# Calculated change in volume per atom, density of states near the Fermi level and distance to the site's neighbours for point defects in crystals that contain germanium

The values in the table are computed ones: the change in volume per atom, density of states near the Fermi level and distance to the site's neighbours of 6 point defects in crystals that contain germanium, from r2SCAN runs in VASP.

| crystal | crystal structure | defect | change in volume (%) | DOS within 0.4 eV of the Fermi level (states/eV per atom) | mean distance to neighbours (Å) |
|---|---|---|---|---|---|
| SiGe2Pb | Pmm2 | Sb-doped, cell of 32 atoms | 0.186 | 0.138 | 2.6484 |
| Si5Ge4Sn | R3m | 8.33% Sb | 1.569 | 0.165 | 2.6060 |
| Si3Ge4C | Pm | 25% Sb | 6.777 | 0.208 | 2.6051 |
| ThGeSe | I4/mmm | 25% Cl | −0.483 | 0.254 | 3.0965 |
| Ge | diamond | 12.5% As | 3.148 | 0.300 | 2.5233 |
| V3Ge | Pm-3n | 8.33% Mo | 1.095 | 1.101 | 2.7752 |

In the change in volume per atom column the two ends are Si3Ge4C with 25% Sb and ThGeSe with 25% Cl: Si3Ge4C with 25% Sb has the largest change in volume per atom with 6.777 %, and ThGeSe with 25% Cl the smallest change in volume per atom with −0.483 %. A smaller change in volume per atom is usually found in the crystals with a larger distance to the site's neighbours, although not in every case. The tendency does not hold for Si3Ge4C with 25% Sb and Ge with 12.5% As. The distance to the site's neighbours of Si3Ge4C with 25% Sb is larger, 2.6051 Å compared with 2.5233 Å, but its change in volume per atom, 6.777 %, is larger than that of Ge with 12.5% As, 3.148 %. A similar distance to the site's neighbours does not mean a similar change in volume per atom. Si5Ge4Sn with 8.33% Sb and Si3Ge4C with 25% Sb have 2.6060 Å and 2.6051 Å for the distance to the site's neighbours, but 1.569 % and 6.777 % for the change in volume per atom.